### Computed Poisson's ratio, maximum zone-centre phonon frequency without LO shift and elastic constant C11 for crystals of space group P4mm

The table below lists the Poisson's ratio, maximum zone-centre phonon frequency without LO shift and elastic constant C11 of 13 crystals of space group P4mm. I calculated all values with PBEsol in the unnamed code.

| crystal | Poisson's ratio | max. phonon at Γ, no LO shift (cm⁻¹) | C11 (GPa) |
|---|---|---|---|
| CuRuMo2 | 0.390 | 232.3 | 316.6 |
| TiCuAgRu | 0.336 | 274.9 | 226.1 |
| AlCu2Ag | 0.375 | 277.8 | 152.6 |
| TiTaRe2 | 0.311 | 306.7 | 407.2 |
| TaAlCuAg | 0.304 | 324.2 | 266.9 |
| TiAlNiIr | 0.332 | 356.0 | 302.8 |
| Th2AsIO2 | 0.108 | 455.6 | 162.5 |
| Ti2TaWN2 | 0.297 | 581.2 | 431.8 |
| HfTaNb2N4 | 0.308 | 586.6 | 515.3 |
| ZrTiNb2N4 | 0.269 | 615.0 | 534.7 |
| HfTi2MoN4 | 0.294 | 622.4 | 507.1 |
| ZrHfTi2N4 | 0.240 | 631.5 | 499.0 |
| ZrTiPb2O6 | 0.324 | 786.3 | 247.3 |

In most cases, the crystal with the higher maximum zone-centre phonon frequency without LO shift has the lower Poisson's ratio. Not every pair follows this. For ZrTiPb2O6 the maximum zone-centre phonon frequency without LO shift is 786.3 cm⁻¹ and for Th2AsIO2 it is 455.6 cm⁻¹, so ZrTiPb2O6 has the higher maximum zone-centre phonon frequency without LO shift, yet the Poisson's ratio of ZrTiPb2O6, 0.324, is higher than that of Th2AsIO2, 0.108.